## Crystals that contain sodium: formation energy and volume per atom

The table below gives the formation energy and volume per atom of 6 crystals that contain sodium. All values come from PBE+D3 calculations carried out in VASP.

| crystal | structure | formation energy (eV/atom) | volume per atom (Å³) |
|---|---|---|---|
| NaBi | P4/mmm | -0.30 | 27.8 |
| Na2Se3 | Cmc2_1 | -0.72 | 24.0 |
| Na2S3 | Cmc2_1 | -0.80 | 20.9 |
| KNa2AgO2 | I4mm | -1.06 | 18.4 |
| Na2TlAgO2 | I4mm | -0.90 | 17.9 |
| Na2InAgO2 | I4mm | -0.89 | 17.4 |

The volume per atom spans a range from 17.4 Å³ for Na2InAgO2 to 27.8 Å³ for NaBi. As a rule, though not without exception, the crystals with the higher formation energy also show the larger volume per atom. Na2InAgO2 and KNa2AgO2 depart from the trend. With a formation energy of -0.89 eV/atom, Na2InAgO2 exceeds KNa2AgO2 (-1.06 eV/atom), yet the volume per atom of Na2InAgO2, 17.4 Å³, is smaller than that of KNa2AgO2, 18.4 Å³. For the 3 crystals that contain oxygen, the volume per atom averages 17.9 Å³. The remaining crystals average 24.2 Å³.